### Table of density, elastic constant C13, elastic constant C33 and lattice parameter a for crystals of space group I4/mmm that contain calcium

Here we list density, elastic constant C13, elastic constant C33 and lattice parameter a for 6 crystals of space group I4/mmm that contain calcium. The calculations used SevenNet-l3i5 and were run in SevenNet.

| crystal | density (g/cm³) | C13 (GPa) | C33 (GPa) | a (Å) |
|---|---|---|---|---|
| BaCaAs | 4.2 | 18 | 82.8 | 4.8525 |
| Ca | 1.6 | 14 | 19.8 | 4.4972 |
| K2CaF4 | 2.4 | 19 | 71.2 | 4.4537 |
| Ca5Te4O | 4.1 | 16 | 64.5 | 4.4218 |
| CaAg2P2 | 5.5 | 52 | 104.1 | 4.1962 |
| Ca5Se4O | 3.6 | 24 | 97.1 | 4.1289 |

The table shows a trend. Where the elastic constant C33 is higher, the elastic constant C13 is mostly higher. Compare BaCaAs and K2CaF4. BaCaAs has the higher elastic constant C33, 82.8 GPa against 71.2 GPa. But its elastic constant C13 is lower, 18 GPa against 19 GPa. The elastic constant C33 is highest for CaAg2P2 and lowest for Ca. The values are 104.1 GPa and 19.8 GPa.